# Density of states near the Fermi level and change in volume per atom of point defects in crystals that contain selenium

The density of states near the Fermi level and change in volume per atom given here for 13 point defects in crystals that contain selenium are results of LDA calculations run in CP2K 2026.2.

```
crystal,crystal structure,defect,DOS within 0.4 eV of the Fermi level (states/eV per atom),change in volume (%)
AlCuSe2,Amm2,"Si-doped, cell of 36 atoms",0.205,-0.08
GeSb2Te2Se2,R-3m,"Br-doped, cell of 28 atoms",0.429,1.69
ZrGeSeS3,P3m1,8.33% P,0.248,-1.15
TiSeS,P3m1,16.7% Sb,0.327,1.73
GaIn2SeS3,P3m1,"Sb-doped, cell of 28 atoms",0.392,1.04
TiSnSe4,P-3m1,6.25% Bi,0.353,1.56
ZrTeSe,P-6m2,"As-doped, cell of 24 atoms",0.452,2.48
GeSeS,P-3m1,7.14% In,0.235,0.97
ZrTiSe4,P2/m,"12.5% Bi, −1.5% biaxial strain in the (100) plane",0.435,3.37
Cd3Se2S,P-3m1,"Sb-doped, cell of 24 atoms",0.268,2.72
MoSnSe4,P-6m2,"Bi-doped, cell of 24 atoms",0.327,1.99
Ti2Se3S,P3m1,"As-doped, cell of 24 atoms",0.341,-1.13
Bi2Se,P-3m1,"P-doped, cell of 36 atoms",0.587,-1.22
```

The density of states near the Fermi level ranges from 0.205 states/eV per atom for Si-doped AlCuSe2 to 0.587 states/eV per atom for P-doped Bi2Se. The change in volume per atom and the density of states near the Fermi level appear unrelated across these crystals. The 6 crystals that contain sulfur have a mean density of states near the Fermi level of 0.302 states/eV per atom. The others have a mean density of states near the Fermi level of 0.398 states/eV per atom.